Bulk modulus, Young's modulus and density for crystals that contain arsenic

Set: 8 crystals that contain arsenic. Quantities: bulk modulus, Young's modulus and density. Source: r2SCAN calculations in VASP 6.6.1.

| crystal | bulk modulus (GPa) | Young's modulus (GPa) | density (g/cm³) |
|---|---|---|---|
| TiAs (rock salt) | 125.59 | 178.8 | 5.883 |
| Al2AsP (Pmn2_1) | 83.61 | 122.3 | 3.067 |
| GaAl3As4 (Pm) | 75.50 | 111.8 | 4.092 |
| AlGa2SbAs2 (P3m1) | 65.77 | 102.2 | 4.883 |
| AlInAsP (Pmm2) | 72.80 | 99.1 | 4.258 |
| NaLaAsI (P4/mmm) | 43.39 | 64.5 | 4.805 |
| Sr3As2 (R-3c) | 33.76 | 38.6 | 3.671 |
| Ag3AsSe4 (Pmn2_1) | 37.40 | 30.2 | 5.865 |

In most cases, where the bulk modulus is higher, the Young's modulus is higher. Not all pairs follow the trend. AlInAsP has a higher bulk modulus than AlGa2SbAs2 (72.80 GPa vs. 65.77 GPa). Its Young's modulus is lower, though: 99.1 GPa vs. 102.2 GPa. Top of the range in bulk modulus: TiAs, 125.59 GPa. Bottom: Sr3As2, 33.76 GPa.

Some of these crystals exist only on paper. Whether all of them can be made is not shown by calculations like these.